### Elastic constant C13, elastic constant C44 and elastic constant C33 of crystals of space group R3 that contain nitrogen

All the values in the table below come from calculations, not measurements: SevenNet-l3i5 in SevenNet 0.13.0 was used to work out the elastic constant C13, elastic constant C44 and elastic constant C33 of 8 crystals of space group R3 that contain nitrogen.

```
crystal   C13 (GPa)  C44 (GPa)  C33 (GPa)
Si3Ge3N8      102.4        104      427.4
Al5GaN6       100.3        103      355.6
ScAl5N6       114.6        100      251.0
Hf3Si3N8       94.1         65      363.5
Zr3Si3N8       87.8         62      339.3
GaIn5N6        82.7         49      231.6
ScIn5N6        87.1         43      196.3
Si3Pb3N8      128.5         40      213.5
```

The elastic constant C33 ranges from 196.3 GPa for ScIn5N6 up to 427.4 GPa for Si3Ge3N8. As a rule, crystals with a higher elastic constant C33 also have a higher elastic constant C44, though there are exceptions. Compared with Al5GaN6, Hf3Si3N8 has the higher elastic constant C33 (363.5 GPa against 355.6 GPa), yet its elastic constant C44 of 65 GPa is lower than the 103 GPa of Al5GaN6. The 4 crystals that contain silicon have a mean elastic constant C33 of 335.9 GPa, while the rest have a mean of 258.6 GPa.